**Maximum gap near the Fermi level and maximum atomic spin moment of point defects in crystals that contain oxygen**

The table below lists the maximum gap near the Fermi level and maximum atomic spin moment of 10 point defects in crystals that contain oxygen, all calculated with r2SCAN in VASP 6.6.1. These runs used structures relaxed previously with PBEsol.

```
crystal    crystal structure                                                             defect  max. gap near the Fermi level (eV)  max. spin moment of an atom (μB)
V2AuSbO7                  C2                                                           16.7% Ti                               0.824                              0.21
Ta2NiO6             P4_2/mnm                                         Fe-doped, cell of 36 atoms                               1.192                              3.68
WMoO6                   P4mm                                        W vacancy, cell of 31 atoms                               1.297                              1.74
MnO                     R-3m                                       Mn vacancy, cell of 27 atoms                               1.550                              4.44
Sc2ZnSnO6                 R3                                                            16.7% N                               1.690                              0.56
YNbO4                   P2/c                                       Nb vacancy, cell of 23 atoms                               1.847                              0.81
LaYO3                  P-3m1                                                            5.56% N                               3.094                              0.50
SiGeO4                  Cmmm                                       Ge vacancy, cell of 23 atoms                               3.251                              0.57
ScNbSi2O8              I-4m2                  Nb-on-Si antisite (site 2 of 2), cell of 36 atoms                               3.314                              0.27
HfO2                P4_2/nmc  Nb-doped, −2% biaxial strain in the (001) plane, cell of 24 atoms                               3.314                              0.78
```

Of the crystals listed, the Mn vacancy in MnO has the largest maximum atomic spin moment, at 4.44 μB, whilst V2AuSbO7 with 16.7% Ti has the smallest, at 0.21 μB. In this table there is no clear relation between maximum atomic spin moment and maximum gap near the Fermi level. With a maximum atomic spin moment of 0.56 μB, Sc2ZnSnO6 with 16.7% N is very near the Ge vacancy in SiGeO4 at 0.57 μB. The maximum gap near the Fermi level is another matter: 1.690 eV against 3.251 eV.